## Crystals that contain copper: calculated density, bulk modulus, density of states near the Fermi level and maximum zone-centre phonon frequency without LO shift

The table lists the density, bulk modulus, density of states near the Fermi level and maximum zone-centre phonon frequency without LO shift of 9 crystals that contain copper, calculated with PBEsol in the unnamed code.

```
crystal             density (g/cm³)  bulk modulus (GPa)  DOS within 0.2 eV of the Fermi level (states/eV per atom)  max. phonon at Γ, no LO shift (cm⁻¹)
La2CuAg (P4/mmm)               7.60               58.12                                                      0.968                                 118.3
AlCu2Sn3 (Fmm2)                7.50               81.05                                                      0.369                                 180.5
Ti2CuAg (P3m1)                 7.14              117.86                                                      0.869                                 282.4
CuAg7 (Fm-3m)                 10.58              122.59                                                      0.287                                 197.0
Cu3Sn (Pmmn)                   9.29              128.85                                                      0.266                                 224.2
CuAg3 (Cu3Au type)            10.44              129.03                                                      0.266                                 193.3
Ni3Cu3Sn2 (P-6m2)              9.62              160.52                                                      0.544                                 250.7
CuAuPd2 (P3m1)                13.54              186.65                                                      0.756                                 238.0
Cu4W (I4/m)                   11.86              201.09                                                      0.719                                 250.0
```

The 3 crystals that contain tin have a mean density of states near the Fermi level of 0.393 states/eV per atom. For the others, the mean is 0.644 states/eV per atom. For these crystals, the maximum zone-centre phonon frequency without LO shift and the density of states near the Fermi level appear unrelated.